# Table of bulk modulus, elastic constant C13 and shear modulus for crystals of space group P4/mmm that contain oxygen

Calculations with PET-OMAD-S in UPET gave the bulk modulus, elastic constant C13 and shear modulus of the 9 crystals of space group P4/mmm that contain oxygen shown below.

```
crystal    bulk modulus (GPa)  C13 (GPa)  shear modulus (GPa)
LuBi2IO4                 63.3      34.43                40.77
SrAgO2                   99.0      30.81                47.16
Ba2VInO6                139.1      81.05                78.24
Sr2ScAsO6               143.2      64.37                88.94
Sr2VInO6                148.6      78.93                69.64
Sr2ScNbO6               152.9      69.55                85.15
Sr2ScTaO6               157.2      71.17                88.06
Mg3ZnO4                 171.7     114.73               113.11
CrMoO6                  210.4      50.35               115.86
```

CrMoO6 shows the highest bulk modulus of the set, 210.4 GPa, and LuBi2IO4 the lowest, 63.3 GPa. The bulk modulus and the shear modulus broadly increase together across the table. The trend does not hold for Sr2ScNbO6 against Sr2ScAsO6. Although Sr2ScNbO6 has a higher bulk modulus, 152.9 GPa compared with 143.2 GPa, its shear modulus of 85.15 GPa is lower than the 88.94 GPa of Sr2ScAsO6.